## Lattice parameter a, density, band gap and formation energy of crystals of space group Pn-3m that contain oxygen

Listed here are 7 crystals of space group Pn-3m that contain oxygen, each with its lattice parameter a, density, band gap and formation energy as calculated in VASP 6.6.1 at the r2SCAN level.

| crystal | a (Å) | density (g/cm³) | band gap (eV) | formation energy (eV/atom) |
|---|---|---|---|---|
| LiCu3O2 | 5.01 | 6.046 | 0.0 | -0.46 |
| Y2O3 | 5.32 | 4.983 | 0.0 | -3.44 |
| LiAg3O2 | 5.57 | 6.952 | 0.0 | -0.31 |
| Na2O | 4.99 | 1.659 | 1.0 | -1.09 |
| Rb3LiO2 | 6.50 | 3.578 | 1.5 | -1.00 |
| K3LiO2 | 6.13 | 2.251 | 2.1 | -1.15 |
| Na3LiO2 | 5.33 | 2.370 | 3.2 | -1.47 |

The series Na3LiO2 3.2 eV, K3LiO2 2.1 eV, Rb3LiO2 1.5 eV replaces one element by the next heavier one in its group, and the band gap decreases each time. The band gap and the density broadly move in opposite directions here, with a larger band gap typically paired with a lower density. The tendency does not hold for Na3LiO2 and Na2O. Although the band gap of Na3LiO2 is larger (3.2 eV against 1.0 eV), its density is higher than that of Na2O (2.370 g/cm³ against 1.659 g/cm³).